# Table of minimum optical phonon frequency and Young's modulus for crystals that contain lead

This table gives minimum optical phonon frequency and Young's modulus for 6 crystals that contain lead, all values calculated with vdW-DF-C09 in SIESTA 5.4.2.

| crystal | structure | min. optical phonon at Γ (cm⁻¹) | Young's modulus (GPa) |
|---|---|---|---|
| HfTiPb2O6 | P4/mmm | −228 | 249.39 |
| TaPb2BiO6 | Pmna | −154 | 119.71 |
| Sr2PbO4 | I4/mmm | −58 | 138.04 |
| Ba3Al2Pb2 | Immm | 33 | 47.86 |
| GePb3C2 | Imm2 | 41 | 72.09 |
| Ag2PbS2 | P-3m1 | 61 | 56.56 |

Among these crystals the Young's modulus is highest for HfTiPb2O6 (249.39 GPa) and lowest for Ba3Al2Pb2 (47.86 GPa). Young's modulus and minimum optical phonon frequency tend to move in opposite directions, a higher Young's modulus mostly going with a lower minimum optical phonon frequency. The tendency does not hold for Sr2PbO4 and TaPb2BiO6: the Young's modulus of Sr2PbO4 is higher (138.04 GPa against 119.71 GPa), while its minimum optical phonon frequency is higher (−58 cm⁻¹ against −154 cm⁻¹). The 3 crystals that contain oxygen have a mean Young's modulus of 169.05 GPa, the others one of 58.84 GPa. Imaginary phonon frequencies are listed in the table as negative values. Their presence shows that the structure is unstable in the given form.